# The minimum optical phonon frequency, density of states near the Fermi level and volume per atom of crystals that contain silicon as calculated

For 13 crystals that contain silicon, the following table gives the minimum optical phonon frequency, density of states near the Fermi level and volume per atom. These values come from calculations with WC, carried out in SIESTA.

| crystal | structure | min. optical phonon at Γ (cm⁻¹) | DOS within 0.2 eV of the Fermi level (states/eV per atom) | volume per atom (Å³) |
|---|---|---|---|---|
| SiGe2C | Pmm2 | 129.01 | 0.23 | 16.218 |
| BaSi2 | CdI2 type | 143.63 | 0.35 | 24.931 |
| ScHfSi | P6_3/mmc | 102.31 | 1.06 | 18.126 |
| NbSi | Cmmm | -87.40 | 0.52 | 15.591 |
| MgAlSi | P4/nmm | 134.99 | 0.34 | 18.069 |
| MgSi2 | CdI2 type | 137.66 | 0.20 | 19.383 |
| ZrSi | Cmmm | 109.24 | 0.47 | 17.725 |
| ZrNiSi2 | P4/mmm | -77.04 | 0.47 | 14.188 |
| SrSi2 | CdI2 type | 155.59 | 0.22 | 23.093 |
| PtSi | P2_13 | 48.43 | 0.24 | 14.888 |
| LiSi2 | CdI2 type | 204.57 | 0.39 | 18.284 |
| WSi2 | I4/mmm | 258.10 | 0.08 | 13.485 |
| HfNiSi2 | P4/mmm | -73.26 | 0.46 | 13.932 |

- WSi2 stands out with a minimum optical phonon frequency of 258.10 cm⁻¹, the highest in the table, while the minimum optical phonon frequency of NbSi, at -87.40 cm⁻¹, is the lowest.
- A general trend links the two properties, in that a higher minimum optical phonon frequency usually comes with a lower density of states near the Fermi level.
- LiSi2 and SiGe2C run against this tendency. LiSi2 has the higher minimum optical phonon frequency (204.57 cm⁻¹ against 129.01 cm⁻¹), while its density of states near the Fermi level of 0.39 states/eV per atom is higher than the 0.23 states/eV per atom of SiGe2C.

Negative entries in this table of phonon frequencies stand for imaginary frequencies, and their presence shows that the structure is not stable in this form.